# Comparing effective electron mass and mean nearest-neighbour distance in sheets that contain sulfur

Each row of the table is one of 11 sheets that contain sulfur, and the columns give the effective electron mass and mean nearest-neighbour distance. These numbers were not measured but calculated, with PBEsol in VASP.

| crystal | electron mass (mₑ) | mean nearest-neighbour distance (Å) |
|---|---|---|
| NbReS4 | 0.902 | 2.39 |
| W3Se2S4 | 0.305 | 2.43 |
| Ge2SeS | 0.158 | 2.44 |
| Sn3Se2S4 | 0.347 | 2.60 |
| Sb2Te2S | 0.115 | 2.89 |
| SiSeS | 0.241 | 2.37 |
| BiSb3S6 | 0.158 | 2.65 |
| Ta2BiSbS4O4 | 0.509 | 2.18 |
| ZrTiSeS3O2 | 0.524 | 2.06 |
| Ga2In4Se5S | 0.180 | 2.51 |
| ZrHfTiSnS8 | 0.389 | 2.48 |

Comparing any two crystals in the table, the one with the larger mean nearest-neighbour distance will usually have the smaller effective electron mass. This is a general pattern rather than a rule without exceptions. We can see an exception when we compare Sn3Se2S4 with Ge2SeS. Sn3Se2S4 has the larger mean nearest-neighbour distance (2.60 Å against 2.44 Å), and yet its effective electron mass of 0.347 mₑ is larger than the 0.158 mₑ of Ge2SeS. NbReS4 and SiSeS have nearly the same mean nearest-neighbour distance, 2.39 Å and 2.37 Å, but their effective electron mass differs clearly: 0.902 mₑ against 0.241 mₑ. The crystal with the largest mean nearest-neighbour distance is Sb2Te2S (2.89 Å), and the one with the smallest mean nearest-neighbour distance is ZrTiSeS3O2 (2.06 Å).